Table of calculated maximum atomic spin moment and band gap on the k-point mesh: crystals that contain sodium

This table gives calculated values, not measured ones: the maximum atomic spin moment and band gap on the k-point mesh of 8 crystals that contain sodium, obtained with r2SCAN in VASP. The crystal structures come from a prior relaxation with PBE+U. A gap below 0.1 eV counts as zero.

| crystal | structure | max. spin moment of an atom (μB) | gap on the k-point mesh (eV) |
|---|---|---|---|
| NaV2FeO7 | P2/c | 4.1 | 1.4 |
| NaSrCrO3 | Cmce | 2.7 | 0.7 |
| KNa7Mn2O6 | C2/m | 4.3 | 0.3 |
| Na2CoF4 | P2_1/c | 2.7 | 2.0 |
| NaFeAgO2 | Cmc2_1 | 3.6 | 0.0 |
| NaCoAsO4 | R-3 | 2.7 | 1.3 |
| Na3V2Ag2F13 | C2/m | 1.0 | 0.2 |
| NaMnW2O8 | P2/c | 3.7 | 0.8 |

The largest maximum atomic spin moment belongs to KNa7Mn2O6 (4.3 μB), the smallest to Na3V2Ag2F13 (1.0 μB). We find no clear link between the maximum atomic spin moment and the band gap on the k-point mesh in this set.